Table of volume per atom and density of states near the Fermi level for crystals of space group C2/m that contain tin

This entry recorded the volume per atom and density of states near the Fermi level of 13 crystals of space group C2/m that contain tin. All values were calculated at the PBEsol level with VASP 6.6.1.

| crystal | volume per atom (Å³) | DOS within 0.2 eV of the Fermi level (states/eV per atom) |
|---|---|---|
| HfRuSn2O6 | 12.6 | 0.4 |
| Sr2RuSnO6 | 12.7 | 0.5 |
| Co2NiSn2S2 | 15.2 | 0.8 |
| Ga3Ag2Sn | 18.6 | 0.4 |
| Ni3Ag2Sn2 | 16.7 | 0.6 |
| In5Sn | 25.8 | 0.5 |
| Cu2AgSn2 | 17.7 | 0.3 |
| Ag2SnPbS4 | 20.2 | 0.2 |
| GeSn3 | 24.8 | 0.5 |
| Co3AuSn4 | 17.7 | 0.6 |
| AuPd3Sn4 | 20.3 | 0.5 |
| Ti3Sn2Sb2 | 21.9 | 0.9 |
| InSn | 26.1 | 0.5 |

The volume per atom and the density of states near the Fermi level showed no evident connection among these crystals. The volume per atom ranged from 12.6 Å³ for HfRuSn2O6 to 26.1 Å³ for InSn.